For 11 crystals of four elements, densities of states near the Fermi level were calculated with PBE+SOC using GPAW 26.7.0. The results are given below. The geometries are those obtained from an earlier relaxation with PBE. The mean atomic mass follows from the chemical formula and is therefore not an output of the calculations.

```
crystal,structure,mean atomic mass (u),DOS within 0.2 eV of the Fermi level (states/eV per atom)
Pt6SiGeSn,P-6,154.43,0.21
Pd6SiGeSn,P-6,95.33,0.22
SrZnPdGe2,I-4m2,80.94,0.35
HfTiTaN3,P3m1,74.89,0.39
Ga3InAs2N2,Pm,62.73,0.12
HfTiMoN3,P3m1,60.72,0.53
HfTiNbN3,P3m1,60.21,0.39
CaAlCuAs2,Pmmm,56.09,0.35
LuNi2B2C,I4/mmm,54.33,0.51
LaNi2B2C,I4/mmm,48.32,0.39
TiVMoN3,P3m1,39.46,0.54
```

A higher density of states near the Fermi level is mostly accompanied by a lower mean atomic mass. The tendency does not hold for HfTiMoN3 compared with LaNi2B2C. Although the density of states near the Fermi level of HfTiMoN3 is higher (0.53 states/eV per atom against 0.39 states/eV per atom), its mean atomic mass, 60.72 u, is higher than the 48.32 u of LaNi2B2C. The largest value of density of states near the Fermi level is found for TiVMoN3, the smallest for Ga3InAs2N2. The two values are 0.54 states/eV per atom and 0.12 states/eV per atom. The 4 crystals that contain titanium have a mean density of states near the Fermi level of 0.46 states/eV per atom. The others have a mean of 0.31 states/eV per atom.